### Films with (11-20) faces compared by ionisation energy, electron affinity and minimum direct gap

For 8 films with (11-20) faces, the ionisation energy, electron affinity and minimum direct gap were calculated with HISS, using the unnamed plane-wave code. The results are collected in the table that follows. The geometries were not optimised in these calculations but taken from an earlier relaxation with r2SCAN.

\begin{tabular}{lrrrrr}
\hline
crystal & crystal structure & film & ionisation energy (eV) & electron affinity (eV) & minimum direct gap (eV) \\
\hline
PbTe(11-20) & NiAs type & 11.2 Å & 4.701 & 4.338 & 0.36 \\
ZnMoN2(11-20) & P6\_3/mmc & 4.3 Å & 4.886 & 3.952 & 1.18 \\
Ga4BSb2As3(11-20) & R3m & 8.0 Å & 5.311 & 3.981 & 1.57 \\
CuSiAsS(11-20) & R3m & 7.5 Å & 6.098 & 4.577 & 1.80 \\
MgZn2N2(11-20) & P-3m1 & 6.6 Å & 5.300 & 2.986 & 2.48 \\
Al3InBAs5(11-20) & R3m & 3.9 Å & 5.972 & 3.622 & 2.48 \\
Al3GaP2N2(11-20) & P3m1 & 7.0 Å & 6.064 & 3.275 & 2.79 \\
GaInF6(11-20) & R-3 & 7.8 Å & 12.203 & 5.287 & 6.92 \\
\hline
\end{tabular}

The largest minimum direct gap in the table belongs to GaInF6(11-20) (6.92 eV), the smallest to PbTe(11-20) (0.36 eV). Crystals with a higher ionisation energy tend, on the whole, to have a larger minimum direct gap as well. The trend fails for CuSiAsS(11-20) against MgZn2N2(11-20): CuSiAsS(11-20) leads in ionisation energy (6.098 eV against 5.300 eV), but its minimum direct gap is smaller (1.80 eV against 2.48 eV). A mean minimum direct gap of 3.76 eV is found for the 3 entries that contain gallium, compared with 1.66 eV for the rest.